## Crystals with the rock-salt structure compared by elastic constant C44 and lattice parameter a

We take 14 crystals with the rock-salt structure and compare their elastic constant C44 and lattice parameter a, calculated with WC using SIESTA.

```
crystal	C44 (GPa)	a (Å)
LiH	50.91	4.0043
AlN	318.88	4.0601
TiN	170.59	4.2195
MgO	141.07	4.2440
NbC	172.03	4.4646
HfC	178.31	4.6196
CdO	51.00	4.7065
NaH	23.26	4.8110
CdS	29.18	5.3958
CdSe	22.59	5.6234
ZnTe	23.17	5.6459
LaS	24.29	5.8348
PbS	18.83	5.9362
CdTe	16.03	5.9790
```

The lattice parameter a spans from LiH, at 4.0043 Å, to CdTe, at 5.9790 Å. A higher elastic constant C44 usually comes with a smaller lattice parameter a here, with some exceptions.

The trend fails for HfC and LiH. HfC leads in elastic constant C44, 178.31 GPa to 50.91 GPa, and yet its lattice parameter a of 4.6196 Å is larger than the 4.0043 Å of LiH. Averaged over the 3 crystals that contain sulfur, the lattice parameter a is 5.7223 Å, against 4.7616 Å for the rest.